Each row of the table is one of 13 crystals of three elements. The columns give the formation energy, maximum zone-centre phonon frequency without LO shift and volume per atom. These are results of MACE-MPA-0 calculations in MACE 0.3.16.

| crystal | structure | formation energy (eV/atom) | max. phonon at Γ, no LO shift (cm⁻¹) | volume per atom (Å³) |
|---|---|---|---|---|
| GdTiO3 | cubic perovskite | -3.196 | 614 | 12.02 |
| Sc2TeO6 | R-3 | -2.530 | 781 | 15.14 |
| ZnSiO3 | R32 | -2.165 | 784 | 9.18 |
| Ti3SbO2 | P-3m1 | -1.729 | 354 | 12.68 |
| BaSrSb | Imm2 | -0.836 | 109 | 40.68 |
| Ta3CrN4 | R-3m | -0.825 | 540 | 10.22 |
| Zn2HgS3 | I2_12_12_1 | -0.412 | 297 | 20.07 |
| YTlGe | Cmcm | -0.374 | 136 | 24.76 |
| Ti2NbAl6 | C222 | -0.234 | 322 | 16.89 |
| BaAu4P2 | R-3m | -0.233 | 171 | 21.55 |
| NbWMo3 | Fmm2 | -0.054 | 238 | 16.20 |
| Cu3Ag3Sn2 | Pmm2 | 0.062 | 165 | 17.06 |
| Cu6PbSb | P4/mmm | 0.167 | 159 | 15.10 |

The largest volume per atom in the table belongs to BaSrSb, at 40.68 Å³. The smallest belongs to ZnSiO3, at 9.18 Å³. Crystals with a higher maximum zone-centre phonon frequency without LO shift mostly have a smaller volume per atom. Compare Zn2HgS3 with Cu6PbSb. Zn2HgS3 has a maximum zone-centre phonon frequency without LO shift of 297 cm⁻¹, Cu6PbSb one of 159 cm⁻¹. Still, Zn2HgS3 has a larger volume per atom, with 20.07 Å³ against 15.10 Å³. Group the crystals by whether they contain oxygen. There are 4 that do, with a mean volume per atom of 12.25 Å³. The others have a mean volume per atom of 20.28 Å³.